## Log entry: minimum direct gap, mean nearest-neighbour distance and density of crystals of three elements

This entry collects minimum direct gap, mean nearest-neighbour distance and density of 14 crystals of three elements. We calculated everything with r2SCAN, using the unnamed code. The column for mean atomic mass is just taken from the formula, no calculation involved.

| crystal | minimum direct gap (eV) | mean nearest-neighbour distance (Å) | mean atomic mass (u) | density (g/cm³) |
|---|---|---|---|---|
| CaSiAs2 (I-42d) | 1.8 | 2.4939 | 54.5 | 3.7 |
| BaSrO4 (Cmmm) | 3.1 | 1.8704 | 48.2 | 5.2 |
| ZnIn2Te4 (I-4) | 1.4 | 2.7114 | 115.1 | 5.6 |
| MgZn3O4 (P3m1) | 1.7 | 1.9704 | 35.6 | 5.0 |
| Pb3Te2Se (P3m1) | 1.3 | 2.9696 | 159.3 | 6.1 |
| VGa3O7 (R3m) | 3.7 | 1.7945 | 33.8 | 4.7 |
| Sc4AlN5 (R-3m) | 1.7 | 2.1975 | 27.7 | 4.3 |
| SrZrO3 (Imma) | 4.3 | 2.1782 | 45.4 | 5.4 |
| LaY3O6 (P3m1) | 4.8 | 2.3120 | 50.2 | 5.8 |
| Au4N3Cl3 (C2) | 0.6 | 2.1278 | 93.6 | 8.4 |
| ScInO3 (Pmn2_1) | 3.1 | 2.1515 | 41.6 | 6.2 |
| AgGaS2 (P3m1) | 1.5 | 2.4441 | 60.4 | 5.3 |
| AlInP2 (Pmc2_1) | 2.0 | 2.4146 | 50.9 | 3.7 |
| Zn2CdSe3 (P6_3mc) | 1.4 | 2.4843 | 80.0 | 5.4 |

LaY3O6 comes out with the largest minimum direct gap, 4.8 eV. The smallest minimum direct gap belongs to Au4N3Cl3, at 0.6 eV. Roughly speaking, mean atomic mass runs against minimum direct gap: a larger minimum direct gap mostly goes with a lower mean atomic mass. LaY3O6 and Sc4AlN5 don't fit this. The minimum direct gap of LaY3O6 is larger (4.8 eV vs. 1.7 eV), but its mean atomic mass of 50.2 u is higher than the 27.7 u of Sc4AlN5.